The table lists the maximum zone-centre phonon frequency without LO shift and formation energy of 10 crystals of two elements, as calculated with r2SCAN in GPAW.

```
crystal    structure  max. phonon at Γ, no LO shift (cm⁻¹)  formation energy (eV/atom)
NiW2        fluorite                                177.12                        0.83
SiGe5           Imm2                                396.98                        0.01
Ga2Cu         P4/mmm                                246.85                       −0.08
AlMo            Cmmm                                368.02                       −0.17
AlSb     zinc blende                                314.67                       −0.28
CoSi       CsCl type                                293.90                       −0.32
TiAl          P4/mmm                                317.98                       −0.45
PbTe       NiAs type                                107.99                       −0.46
MgPd       CsCl type                                240.21                       −0.72
AlP      zinc blende                                438.32                       −0.76
```

The highest formation energy in the table is found for NiW2 (0.83 eV/atom), the lowest for AlP (−0.76 eV/atom). No systematic connection between the maximum zone-centre phonon frequency without LO shift and the formation energy can be made out from the values listed.